### Project table of crystals of three elements with birefringence, transverse speed of sound and electronic permittivity

The table below lists the birefringence, transverse speed of sound and electronic permittivity of 9 crystals of three elements, all calculated with r2SCAN in the unnamed plane-wave code.

```
crystal   structure  birefringence, extraordinary less ordinary index  transverse speed of sound (km/s)  electronic relative permittivity
ScInN2         R-3m                                            -0.072                             4.238                               8.1
ScGa5N6          R3                                             0.041                             4.008                               5.6
HfTiO4       I4_1md                                             0.156                             3.944                               5.6
ZrZnN2         P3m1                                            -0.289                             3.776                               7.9
Sr4Te3S       Pm-3m                                             0.000                             2.338                               5.1
ThRb2F6       P-62m                                             0.030                             1.927                               2.3
CsRb3H4       Pm-3m                                             0.000                             1.673                               2.7
Rb2SnCl6      Fm-3m                                             0.000                             1.571                               2.7
Cs3RbH4       Pm-3m                                             0.000                             1.469                               2.8
```

- The electronic permittivity and the transverse speed of sound mostly rise together here, with a few crystals out of step.
- An exception to watch for is Cs3RbH4. Its electronic permittivity of 2.8 is above the 2.3 of ThRb2F6, and still its transverse speed of sound (1.469 km/s) is lower than that of ThRb2F6 (1.927 km/s).
- Split the table in two: the 4 crystals that contain rubidium average 1.660 km/s in transverse speed of sound, and the rest average 3.661 km/s.